For 15 crystals that contain niobium, density of states near the Fermi level, density and mean nearest-neighbour distance were calculated with PBEsol, using GPAW. The table gives the results. Unlike the other columns, the mean atomic mass needs no calculation. The formula fixes it.

```
crystal      structure  DOS within 0.2 eV of the Fermi level (states/eV per atom)  density (g/cm³)  mean atomic mass (u)  mean nearest-neighbour distance (Å)
Li4TiNb3         Im-3m                                                        0.5            4.920                 44.29                                2.688
NbSeO             Cmmm                                                        0.5            6.415                 62.63                                2.214
TiNb              R-3m                                                        1.6            6.931                 70.39                                2.794
Zr2TiNbN4         Pmmm                                                        0.4            7.252                 47.41                                2.197
NbMoB4            Pmmm                                                        0.4            7.259                 38.68                                1.971
Nb3C2         P6_3/mmc                                                        0.7            7.708                 60.55                                2.158
Nb2SnPbO6       P4/mmm                                                        0.4            7.747                 60.77                                2.176
TiNbMo2N4         Pmmm                                                        0.6            8.176                 48.59                                2.123
Nb2SnC        P6_3/mmc                                                        0.4            8.487                 79.13                                2.376
TaNbP2            R-3m                                                        0.7            8.809                 83.95                                2.508
Nb7Mo             Pm-3                                                        1.4            8.848                 93.29                                2.646
HfNbGa6           C2/m                                                        0.2            8.895                 86.22                                2.688
Nb2CuAg           P4mm                                                        0.9            9.188                 89.31                                2.727
NbCo2      cubic Laves                                                        1.6            9.517                 70.26                                2.487
Hf2NbN3           Immm                                                        0.3           12.227                 81.98                                2.217
```

As a rule, where the mean atomic mass is higher, the density is higher too. The tendency does not always hold. For TiNb, the mean atomic mass is higher than for TiNbMo2N4 (70.39 u against 48.59 u), and still its density is lower (6.931 g/cm³ against 8.176 g/cm³). Why is TiNb less dense than TiNbMo2N4 when its atoms are heavier? Its volume per atom is 16.862 Å³, against 9.868 Å³. Density is mean atomic mass divided by volume per atom, so the extra room accounts for it. Hf2NbN3 has the highest density in the table, 12.227 g/cm³. Li4TiNb3 has the lowest, 4.920 g/cm³.